# Crystals of three elements: density, elastic constant C13 and elastic constant C12

Using SevenNet at the SevenNet-l3i5 level, we obtain the density, elastic constant C13 and elastic constant C12 for 17 crystals of three elements. The table below summarizes them. We derive the mean atomic mass from the formula alone, not from the calculations.

```
crystal  structure  density (g/cm³)  mean atomic mass (u)  C13 (GPa)  C12 (GPa)
NiWGe         I4mm             11.9                   105     227.79      191.2
WMo2C3       P-6m2             10.8                    69     222.72      295.1
GaIrO4      I4_1md              8.4                    54     161.96       70.3
Zr2HfN3     I4/mmm              9.2                    67     132.78      216.6
Zr5CN4      I4/mmm              7.0                    52     132.08      195.9
Lu3GaO6        R-3              8.9                    69     120.20      107.2
Al5CuRu      P-6m2              4.7                    43     101.16       90.0
Hf7NbC4        R3m             11.7                   116      93.39      103.7
CoCu2Ag        R3m              9.1                    73      85.81      108.5
ScInO3        R-3c              5.4                    42      73.43      163.1
SiSnC2         R3m              5.4                    43      66.73      102.1
LiAu3O2       R-3m             10.7                   105      55.92       56.5
HgPbS2        R-3m              8.1                   118      54.95       73.1
LiInS2    I4_1/amd              4.0                    46      28.75       31.7
MgZnTe2       P3m1              4.5                    86      23.61       30.0
Sr2AsF      P4/mmm              4.2                    67      16.77       36.8
Cs3CuO    P6_3/mmc              4.0                    96       1.61        6.9
```

As a rule, though not without exception, the crystals with the higher elastic constant C12 also show the higher elastic constant C13. Compare ScInO3 with GaIrO4. The elastic constant C12 of ScInO3 is higher (163.1 GPa against 70.3 GPa), while its elastic constant C13 is lower (73.43 GPa against 161.96 GPa). Among these crystals, NiWGe has the highest elastic constant C13, 227.79 GPa, and Cs3CuO the lowest, 1.61 GPa.